### Table of surface energy and mean nearest-neighbour distance for films that contain aluminium

For 10 films that contain aluminium, the table gives the surface energy and mean nearest-neighbour distance. The values come from calculations with PET-OMAD-S, carried out in UPET.

```json
[
  {"crystal": "GaAlAs2(11-20)", "crystal structure": "R3m", "film": "4.0 Å", "surface energy (J/m²)": 0.62, "mean nearest-neighbour distance (Å)": 2.405},
  {"crystal": "AlGeAsSe(110)", "crystal structure": "P4/mmm", "film": "8.2 Å", "surface energy (J/m²)": 0.38, "mean nearest-neighbour distance (Å)": 2.618},
  {"crystal": "AlIn2P3(010)", "crystal structure": "Imm2", "film": "6.1 Å", "surface energy (J/m²)": 0.79, "mean nearest-neighbour distance (Å)": 2.439},
  {"crystal": "AlGaSbP(11-20)", "crystal structure": "R3m", "film": "8.3 Å", "surface energy (J/m²)": 0.55, "mean nearest-neighbour distance (Å)": 2.425},
  {"crystal": "AlGa2Sb2P(11-20)", "crystal structure": "P3m1", "film": "4.2 Å", "surface energy (J/m²)": 0.48, "mean nearest-neighbour distance (Å)": 2.458},
  {"crystal": "AlN(110)", "crystal structure": "zinc blende", "film": "18.6 Å", "surface energy (J/m²)": 2.34, "mean nearest-neighbour distance (Å)": 1.871},
  {"crystal": "InAlN2(11-20)", "crystal structure": "P3m1", "film": "8.2 Å", "surface energy (J/m²)": 1.48, "mean nearest-neighbour distance (Å)": 1.919},
  {"crystal": "Al2O3(001)", "crystal structure": "C2/m", "film": "22.0 Å", "surface energy (J/m²)": 1.67, "mean nearest-neighbour distance (Å)": 1.779},
  {"crystal": "Ga3AlAs4(11-20)", "crystal structure": "P3m1", "film": "10.0 Å", "surface energy (J/m²)": 0.62, "mean nearest-neighbour distance (Å)": 2.433},
  {"crystal": "Al2RuN3(010)", "crystal structure": "Pmmn", "film": "4.2 Å", "surface energy (J/m²)": 1.22, "mean nearest-neighbour distance (Å)": 1.999}
]
```

- The surface energy and the mean nearest-neighbour distance broadly run in opposite directions.
- The tendency does not hold for AlIn2P3(010) and AlGaSbP(11-20). Although the surface energy is higher for AlIn2P3(010), at 0.79 J/m² compared with 0.55 J/m², its mean nearest-neighbour distance of 2.439 Å is larger than the 2.425 Å of AlGaSbP(11-20).
- At 2.34 J/m², the surface energy of AlN(110) is the highest in the table. At the other end stands AlGeAsSe(110), with 0.38 J/m².